# Minimum direct gap and volume per atom for a set of crystals that contain fluorine

This data set holds 6 crystals that contain fluorine with their minimum direct gap and volume per atom, all calculated with r2SCAN+D3(BJ) using GPAW 26.7.0.

```
crystal  structure  minimum direct gap (eV)  volume per atom (Å³)
SrF2      fluorite                      7.8                  15.9
CsTlF2      P4/mmm                      3.7                  24.1
Cs2SiF6      Fm-3m                      8.2                  19.1
LiF      rock salt                     10.2                   8.0
CaF2      fluorite                      8.3                  13.3
LiHF2         R-3m                      9.3                   8.3
```

Where the minimum direct gap was larger, the volume per atom was mostly smaller. Not every pair followed it. Cs2SiF6 had a larger minimum direct gap than SrF2 (8.2 eV against 7.8 eV), but a volume per atom of 19.1 Å³, which was larger than the 15.9 Å³ of SrF2. At the two ends of the range of volume per atom stood CsTlF2 with 24.1 Å³ and LiF with 8.0 Å³.